For 10 crystals of two elements, the Debye temperature and volume per atom were calculated at the AM05 level using VASP. The results are collected in the following table.

```
crystal               elastic Debye temperature (K)  volume per atom (Å³)
SiGe7 (P-43m)                                368.80                22.758
GaN (wurtzite)                               621.64                11.344
NbMo (CsCl type)                             402.33                16.230
AlN (zinc blende)                            916.35                10.484
OsSi (CsCl type)                             463.76                12.581
SnSe (rock salt)                             252.94                26.364
Mg2Si (antifluorite)                         571.74                21.111
ScGa3 (Cu3Au type)                           352.62                16.578
TiRu (CsCl type)                             505.94                14.060
Si3Ge5 (P-43m)                               421.97                21.908
```

The volume per atom and the Debye temperature tend to run in opposite directions: where the volume per atom is larger, the Debye temperature is usually lower. The trend does not hold for every pair. Mg2Si has the larger volume per atom (21.111 Å³ against 16.230 Å³), yet its Debye temperature is higher than that of NbMo (571.74 K against 402.33 K). The largest volume per atom in the table belongs to SnSe, with 26.364 Å³. The smallest belongs to AlN, with 10.484 Å³.